For 16 point defects in crystals that contain copper we compute the distance to the site's neighbours and maximum atomic spin moment with PBEsol, using VASP 6.6.1, and collect the results in the table below.

| crystal | crystal structure | defect | mean distance to neighbours (Å) | max. spin moment of an atom (μB) |
|---|---|---|---|---|
| Cu2AgPt | Pmm2 | 25% Mn | 2.6852 | 3.7 |
| CrCuS2 | R3m | Pd-doped, cell of 28 atoms | 2.3734 | 2.8 |
| NiCu | P-6m2 | 20% Fe | 2.5084 | 2.3 |
| Cu | fcc | 12.5% V | 2.5583 | 2.1 |
| SrCu2O2 | I4_1/amd | 25% Co | 1.7798 | 1.8 |
| TiAlCu2 | Heusler | 25% V | 2.5661 | 1.5 |
| ZrCuSiP | P4/nmm | Fe-doped, cell of 32 atoms | 2.4335 | 1.5 |
| Fe5CuSe6 | P-3m1 | 16.7% P | 2.3496 | 1.2 |
| Ti2GaCuO6 | R3 | Pd-doped, cell of 40 atoms | 2.1742 | 0.7 |
| GaInCu2Se4 | I-4 | Ni-doped, cell of 32 atoms | 2.3338 | 0.6 |
| Cs2CuF6 | Fm-3m | 12.5% Rb | 3.0787 | 0.5 |
| AlInCu2O4 | P-6m2 | 12.5% N | 1.9580 | 0.4 |
| TaCu3S4 | P-43m | 6.25% Cl | 2.6475 | 0.4 |
| LaCuO2 | R-3m | Zn-doped, cell of 32 atoms | 1.8435 | 0.1 |
| NiCu2 | fluorite | Al-doped, cell of 24 atoms | 2.4084 | 0.1 |
| Ti3AlCu6 | Amm2 | 8.33% Co | 2.7613 | 0.0 |

The data reveal no systematic link between the distance to the site's neighbours and the maximum atomic spin moment. The maximum atomic spin moment spans a range from 0.0 μB for Ti3AlCu6 with 8.33% Co to 3.7 μB for Cu2AgPt with 25% Mn.